### The Fermi velocity, density of states near the Fermi level and volume per atom of crystals that contain tellurium

The table lists the Fermi velocity, density of states near the Fermi level and volume per atom of 14 crystals that contain tellurium, all calculated with PBEsol in VASP.

| crystal | structure | mean Fermi velocity (×10⁵ m/s) | DOS within 0.2 eV of the Fermi level (states/eV per atom) | volume per atom (Å³) |
|---|---|---|---|---|
| SnTe | CsCl type | 8.121 | 0.69 | 27.63 |
| ZnCoTe2 | P-3m1 | 4.469 | 0.69 | 19.57 |
| SbTe | rock salt | 13.462 | 0.66 | 30.33 |
| LuTe | zinc blende | 5.078 | 0.62 | 36.40 |
| Pt2TeSe | P4/mmm | 10.600 | 0.53 | 19.39 |
| AsTe | rock salt | 15.173 | 0.52 | 25.02 |
| MnHgTe2 | P-3m1 | 3.664 | 0.51 | 25.68 |
| Hg2TeS | P4/mmm | 6.929 | 0.46 | 24.03 |
| InAgTeO | P3m1 | 4.480 | 0.46 | 22.11 |
| Al2TeS | R-3m | 7.094 | 0.42 | 20.37 |
| MnCdTe2 | P4/mmm | 5.777 | 0.34 | 25.28 |
| CdHgTeS | P4/mmm | 7.114 | 0.30 | 23.87 |
| NaBiTe2 | P4/mmm | 3.499 | 0.23 | 30.89 |
| LiBTeO | Pmm2 | 8.220 | 0.21 | 14.39 |

The volume per atom varies from crystal to crystal without any evident link to the density of states near the Fermi level.

Calculations of this kind do not show whether all of these crystals can be made, and some of them exist only on paper.